# A look at band gap, ionisation energy and electron affinity across films that contain sulfur

We calculated band gap, ionisation energy and electron affinity for 9 films that contain sulfur with PW91, using SIESTA, and put the results in the table below. The atomic positions and cells were relaxed with PBE first.

```
crystal            crystal structure    film  band gap (eV)  ionisation energy (eV)  electron affinity (eV)
GaCuS2(100)                   Pmn2_1   3.8 Å            1.3                     5.3                    3.96
TiTl2As2S6(10-10)                P-3  11.4 Å            1.0                     4.9                    3.91
Cd5Te2Se2S(11-20)                R3m   4.5 Å            2.2                     5.7                    3.57
Sn4PbTe2S3(11-20)                R3m   8.6 Å            1.0                     4.5                    3.52
Hf3As2S3(10-10)                P-62m   6.2 Å            0.2                     3.4                    3.25
MgZn2SeS2(11-20)                P3m1   5.9 Å            2.7                     5.9                    3.16
Zn5SeS4(11-20)                   R3m   3.9 Å            3.2                     6.2                    3.04
CaMg2Sn2S5(100)               I4/mmm   4.0 Å            2.2                     5.0                    2.80
SrCaTeS(11-20)                   R3m   6.6 Å            1.3                     3.6                    2.30
```

Roughly speaking, crystals with a larger band gap tend to have a higher ionisation energy too. SrCaTeS(11-20) and TiTl2As2S6(10-10) don't follow the trend. The band gap of SrCaTeS(11-20) is 1.3 eV, that of TiTl2As2S6(10-10) 1.0 eV, yet SrCaTeS(11-20) has the lower ionisation energy: 3.6 eV against 4.9 eV. The range of band gap runs from 0.2 eV for Hf3As2S3(10-10) up to 3.2 eV for Zn5SeS4(11-20). The 3 crystals that contain selenium have a mean band gap of 2.7 eV, the rest 1.2 eV.